Density and volume per atom, computed for crystals of space group Imma that contain ruthenium

We calculated density and volume per atom for 9 crystals of space group Imma that contain ruthenium with PBEsol, using VASP 6.6.1, and put the results in the table below. The mean atomic mass is fixed by the formula alone and isn't an output of the calculations.

| crystal | mean atomic mass (u) | density (g/cm³) | volume per atom (Å³) |
|---|---|---|---|
| NbCoRu | 84.30 | 10.2 | 13.684 |
| CaRuO3 | 37.83 | 5.6 | 11.253 |
| SrPtRu | 127.92 | 11.2 | 18.923 |
| RuPbO3 | 71.25 | 9.8 | 12.076 |
| SrRuO3 | 47.34 | 6.6 | 11.945 |
| TiNbCoRu | 75.19 | 8.8 | 14.217 |
| TaRu | 141.01 | 15.0 | 15.625 |
| CeFeRu | 99.01 | 10.2 | 16.097 |
| CeCoRu | 100.04 | 10.5 | 15.752 |

In most cases, a crystal with a higher mean atomic mass also has a larger volume per atom. It doesn't hold for TaRu compared with CeFeRu. Its mean atomic mass is higher (141.01 u against 99.01 u), yet its volume per atom, at 15.625 Å³, is smaller than that of CeFeRu, at 16.097 Å³. The largest volume per atom in the table belongs to SrPtRu, at 18.923 Å³, and the smallest to CaRuO3, at 11.253 Å³.